For 11 crystals that contain silicon, we calculated Fermi velocities with LDA, using SIESTA. The results are given in the following table. Structural relaxation had been done separately, with PBE, prior to the calculations reported here. Unlike the other columns, the mean atomic mass is taken from the formula and not from the calculations.

```
crystal,structure,mean Fermi velocity (×10⁵ m/s),mean atomic mass (u)
HfCoSi,half-Heusler,1.6,88.5
FeCo2Si,Heusler,2.3,50.4
Zr2SiC,Pmm2,2.6,55.6
TaSiC2,P3m1,3.2,58.3
CoPdSiGe,P4mm,3.5,66.5
TiWSi2,P-6m2,4.4,72.0
WSiGe,I4mm,4.7,94.9
WSi,WC type,4.9,106.0
Si2GeC,P3m1,5.1,35.2
Si3C,R3m,6.5,24.1
PdPtSi2,P4/mmm,8.1,89.4
```

The Fermi velocity does not follow the mean atomic mass in any evident way for this set of crystals. Among the entries, 3 contain cobalt. Their mean Fermi velocity is 2.5 ×10⁵ m/s, compared with 4.9 ×10⁵ m/s for the rest. The Fermi velocity ranges from 1.6 ×10⁵ m/s for HfCoSi to 8.1 ×10⁵ m/s for PdPtSi2.